Crystals of 6 elements: band gap, formation energy and volume per atom

The table holds band gap, formation energy and volume per atom for 8 crystals of 6 elements. The values come from PBEsol calculations run in GPAW 26.7.0.

```
crystal                  band gap (eV)  formation energy (eV/atom)  volume per atom (Å³)
Cd2Cu2Ag2GeSnSe8 (C2)            0.000                     -0.2982                24.838
Na4InBH8Cl2O8 (P-4m2)            3.518                     -1.5153                11.633
Zn4Cd2Hg2P4Br3Cl (Fmm2)          1.207                     -0.3908                25.388
Na4TiZn2SnSe6S2 (Cm)             0.557                     -0.8377                24.290
Zn2CdHgP2BrCl (Cm)               1.235                     -0.3994                25.098
Sr4Cu4Se2SOF4 (I4mm)             0.757                     -2.0450                16.276
Na6Mn2AsPC2O14 (Pm)              1.397                     -1.7789                12.275
Zn4Cd2Hg2P4BrCl3 (Fmm2)          1.223                     -0.4102                24.625
```

The largest volume per atom in the table belongs to Zn4Cd2Hg2P4Br3Cl (25.388 Å³), the smallest to Na4InBH8Cl2O8 (11.633 Å³). The tendency is clear but not strict: a larger volume per atom usually means a higher formation energy. Sr4Cu4Se2SOF4 and Na4InBH8Cl2O8 do not fit. The volume per atom is larger for Sr4Cu4Se2SOF4 (16.276 Å³ against 11.633 Å³), while the formation energy of Sr4Cu4Se2SOF4 is lower (-2.0450 eV/atom against -1.5153 eV/atom). The 3 crystals that contain oxygen have a mean volume per atom of 13.395 Å³, the others one of 24.848 Å³.

Remark: PBEsol usually underestimates band gaps compared with measurement.